## Calculated maximum zone-centre phonon frequency without LO shift and mean nearest-neighbour distance for crystals of space group Pmm2

The table holds calculated maximum zone-centre phonon frequency without LO shift and mean nearest-neighbour distance. It covers 12 crystals of space group Pmm2. The calculations used SevenNet-l3i5 in SevenNet.

| crystal | max. phonon at Γ, no LO shift (cm⁻¹) | mean nearest-neighbour distance (Å) |
|---|---|---|
| Ta2NbPSe10 | 309 | 2.4664 |
| Pb8Te3Se3S2 | 201 | 2.9937 |
| NiRu11 | 240 | 2.6430 |
| Au3Pd3Sn2 | 152 | 2.8346 |
| BaCaSn2O6 | 715 | 2.1783 |
| Zr2HfSiO8 | 740 | 1.9967 |
| Ti2VWSi4 | 397 | 2.5659 |
| Al4NiCu2Ir | 345 | 2.5217 |
| Hf2TiVO8 | 719 | 1.9808 |
| NbAlPb2O6 | 678 | 2.0456 |
| TiNbW2Si4 | 377 | 2.5831 |
| Ba2ZrTiSe6 | 251 | 2.7240 |

The largest mean nearest-neighbour distance belongs to Pb8Te3Se3S2, at 2.9937 Å. The smallest mean nearest-neighbour distance belongs to Hf2TiVO8, at 1.9808 Å. There is a negative tendency. Where the mean nearest-neighbour distance is larger, the maximum zone-centre phonon frequency without LO shift is mostly lower. Not every pair fits. For Ti2VWSi4 the mean nearest-neighbour distance is 2.5659 Å and the maximum zone-centre phonon frequency without LO shift is 397 cm⁻¹. For Ta2NbPSe10 they are 2.4664 Å and 309 cm⁻¹. The maximum zone-centre phonon frequency without LO shift of Ti2VWSi4 is higher, although its mean nearest-neighbour distance is larger.